# Table of density, mean nearest-neighbour distance and band gap for crystals that contain magnesium

The density, mean nearest-neighbour distance and band gap given here for 9 crystals that contain magnesium are results of SG4 calculations run in VASP 6.6.1. The mean atomic mass is given by the composition and needs no calculation.

| crystal | density (g/cm³) | mean atomic mass (u) | mean nearest-neighbour distance (Å) | band gap (eV) |
|---|---|---|---|---|
| Mg2GeO4 (I-42d) | 3.653 | 26.5 | 1.824 | 3.3 |
| Mg2C (antifluorite) | 2.531 | 20.2 | 2.346 | 0.6 |
| MgGa2SiAs4 (Ama2) | 4.432 | 61.4 | 2.398 | 0.0 |
| MgGa2SiAs4 (I-42m) | 4.450 | 61.4 | 2.409 | 0.7 |
| MgGa2SiAs4 (I-4) | 4.450 | 61.4 | 2.417 | 0.5 |
| MgGeAs2 (I-42d) | 4.189 | 61.7 | 2.476 | 0.7 |
| MgTe (NiAs type) | 4.943 | 76.0 | 2.944 | 0.8 |
| MgCdTe2 (P-3m1) | 6.158 | 98.0 | 2.967 | 0.0 |
| MgCdTe2 (P-6m2) | 6.160 | 98.0 | 2.970 | 0.0 |

As a tendency, the mean nearest-neighbour distance increases with the mean atomic mass. Mg2GeO4 and Mg2C are one exception to this tendency: Mg2GeO4 has the higher mean atomic mass (26.5 u against 20.2 u), yet its mean nearest-neighbour distance is smaller (1.824 Å against 2.346 Å). Of all entries, MgCdTe2 (P-6m2) has the largest mean nearest-neighbour distance (2.970 Å) and Mg2GeO4 the smallest mean nearest-neighbour distance (1.824 Å).